Calculations with PBE in Quantum ESPRESSO 7.5 gave the minimum direct gaps of the 10 crystals that contain sulfur shown below. Relaxation of the structures was done separately, with PBE+D3(BJ), before the present calculations. Mean atomic mass is determined by the formula and was not calculated.

```
crystal      structure  minimum direct gap (eV)  mean atomic mass (u)
WSeS            P6_3mc                    1.726                    98
W4Se7S              Pm                    1.080                   110
WMo3Se2S6         P3m1                    1.023                    68
HfPtS4            P2/m                    0.917                    84
HfPtSe2S2         P2/m                    0.649                    99
SnSeS           P6_3mc                    0.908                    77
InS           P6_3/mmc                    0.816                    73
SnS2         CdI2 type                    1.654                    61
SnS2            P6_3mc                    1.395                    61
Ga8Te2Se3S3       P3m1                    0.255                    72
```

Knowing the minimum direct gap of a crystal in this table says little about its mean atomic mass. The 3 crystals that contain tin have a mean minimum direct gap of 1.319 eV, against 0.924 eV for the others. Of all entries, WSeS has the largest minimum direct gap, at 1.726 eV. Ga8Te2Se3S3 has the smallest, at 0.255 eV.